I calculated defect formation energy, maximum atomic spin moment and gap between filled and empty levels for 15 point defects in crystals that contain gallium with PBE, using the unnamed code. The results are collected in the table below.

| crystal | crystal structure | defect | defect formation energy (eV) | max. spin moment of an atom (μB) | gap between filled and empty levels (eV) |
|---|---|---|---|---|---|
| GaBO3 | R-3c | B vacancy, cell of 39 atoms | 10.290 | 0.74 | 0.210 |
| GaInCu2O4 | P-6m2 | O interstitial, cell of 49 atoms | 0.149 | 0.44 | 0.143 |
| Al2GaInO6 | Cm | Al vacancy (6-fold site), cell of 29 atoms | 11.648 | 0.54 | 0.135 |
| ScGaO3 | Cm | Sc vacancy (6-fold site), cell of 29 atoms | 11.900 | 0.53 | 0.106 |
| GaIn3N4 | P-43m | In vacancy, cell of 31 atoms | 5.698 | 0.46 | 0.077 |
| AlGa3O6 | Cm | Ga vacancy (site 2 of 3), cell of 39 atoms | 8.939 | 0.65 | 0.064 |
| Ga4P3N | P-4m2 | P interstitial, cell of 33 atoms | 1.200 | 0.10 | 0.054 |
| Al3Ga2InN6 | P3m1 | Al interstitial, cell of 49 atoms | 5.460 | 0.10 | 0.046 |
| Al2Ga3In3N8 | Cm | In vacancy (site 3 of 3), cell of 31 atoms | 5.335 | 0.54 | 0.028 |
| Sc2GaN3 | P3m1 | Sc vacancy (site 3 of 4), cell of 35 atoms | 9.796 | 0.55 | 0.000 |
| LaSc2GaO6 | R3 | H interstitial, cell of 41 atoms | 2.512 | 0.12 | 0.000 |
| AlGaCu2O4 | P-3m1 | Cu vacancy, cell of 31 atoms | 0.988 | 0.14 | 0.000 |
| YGa2N3 | P3m1 | N interstitial, cell of 25 atoms | 2.191 | 0.24 | 0.000 |
| Ga2In2AsPN2 | Pm | In vacancy (site 1 of 4), cell of 23 atoms | 3.621 | 0.29 | 0.000 |
| AlGaIn4N6 | Cm | In vacancy (site 1 of 4), cell of 35 atoms | 5.685 | 0.49 | 0.000 |

Although the maximum atomic spin moment of the Sc vacancy in ScGaO3 (0.53 μB) is close to that of the In vacancy in Al2Ga3In3N8 (0.54 μB), their defect formation energies differ clearly, at 11.900 eV and 5.335 eV. The maximum atomic spin moment and the defect formation energy tend to rise together: a larger maximum atomic spin moment usually comes with a higher defect formation energy. An exception is the O interstitial in GaInCu2O4: its maximum atomic spin moment (0.44 μB) is larger than that of the Al interstitial in Al3Ga2InN6 (0.10 μB), yet its defect formation energy (0.149 eV) is lower than that of the Al interstitial in Al3Ga2InN6 (5.460 eV). The pure elements serve as the source and sink of exchanged atoms, and the defects are neutral.